**A table of density of states near the Fermi level and work function for films with (010) faces**

The table below lists the density of states near the Fermi level and work function of 9 films with (010) faces, all calculated with PBEsol in GPAW.

| crystal | crystal structure | film | DOS within 0.2 eV of the Fermi level (states/eV per atom) | work function (eV) |
|---|---|---|---|---|
| Hf2TiNbC4(010) | C2/m | 7.9 Å | 0.33 | 3.76 |
| Al3NiRu2(010) | Cmmm | 18.5 Å | 0.37 | 4.84 |
| PbBi(010) | P2_1/m | 4.5 Å | 0.41 | 3.87 |
| MgAl5(010) | – | 7 Å, Al at the surface | 0.48 | 3.93 |
| CaSb2(010) | Cmcm | 4.3 Å | 0.83 | 3.90 |
| RuWMo(010) | – | 9 Å, Ru at the surface | 1.17 | 4.92 |
| Ti5Ni3Pd2(010) | – | 10 Å, Pd at the surface | 1.28 | 4.58 |
| PtIr(010) | – | 8 Å, Ir at the surface | 1.37 | 5.65 |
| NiPt2Ir(010) | – | 8 Å, Ni at the surface | 1.45 | 5.20 |

Of the crystals in the table, NiPt2Ir(010) has the highest density of states near the Fermi level, at 1.45 states/eV per atom, and Hf2TiNbC4(010) has the lowest, at 0.33 states/eV per atom. There is a tendency here: the larger the work function, the higher the density of states near the Fermi level. It does not hold for every pair. Compare Al3NiRu2(010) with CaSb2(010). Although Al3NiRu2(010) has the larger work function of the two (4.84 eV and 3.90 eV), its density of states near the Fermi level of 0.37 states/eV per atom is lower than the 0.83 states/eV per atom of CaSb2(010).